The table below holds maximum atomic spin moment and gap between filled and empty levels for 10 point defects in crystals that contain oxygen. All values were calculated with HSE06 using the unnamed plane-wave code. Relaxation was done separately, with PBE.

| crystal | crystal structure | defect | max. spin moment of an atom (μB) | gap between filled and empty levels (eV) |
|---|---|---|---|---|
| LaGd3O6 | Pm | N-doped, cell of 30 atoms | 6.87 | 2.341 |
| MnZnO2 | P1 | Zn vacancy (site 1 of 2), cell of 31 atoms | 4.02 | 1.243 |
| MnAlO3 | P-1 | Al vacancy, cell of 29 atoms | 3.25 | 2.035 |
| V2ZnO6 | C2 | O vacancy (site 3 of 3), cell of 35 atoms | 0.69 | 1.470 |
| TiO2 | P4_2/mnm | Ag-doped, cell of 48 atoms | 0.37 | 1.319 |
| Zn3CdO4 | Pm | Ag-doped, −1.5% biaxial strain in the (001) plane, cell of 32 atoms | 0.36 | 1.135 |
| Ba3HfTi2O9 | Pmm2 | Hf-on-Ba antisite (site 2 of 2), cell of 30 atoms | 0.33 | 0.741 |
| SnO2 | Pbcn | In-doped, cell of 24 atoms | 0.22 | 0.000 |
| ZrTi2Pb3O9 | Cmm2 | Sb-doped, cell of 30 atoms | 0.11 | 1.007 |
| LaCuO2 | R-3m | Cu interstitial, −1.5% biaxial strain in the (0001) plane, cell of 29 atoms | 0.11 | 0.867 |

Range of gap between filled and empty levels: from 0.000 eV for In-doped SnO2 to 2.341 eV for N-doped LaGd3O6. Where the maximum atomic spin moment is larger, the gap between filled and empty levels is mostly larger too. Counterexample: maximum atomic spin moment of the Zn vacancy in MnZnO2 is larger than that of the O vacancy in V2ZnO6 (4.02 μB, 0.69 μB), yet the gap between filled and empty levels of the Zn vacancy in MnZnO2 is smaller (1.243 eV, 1.470 eV).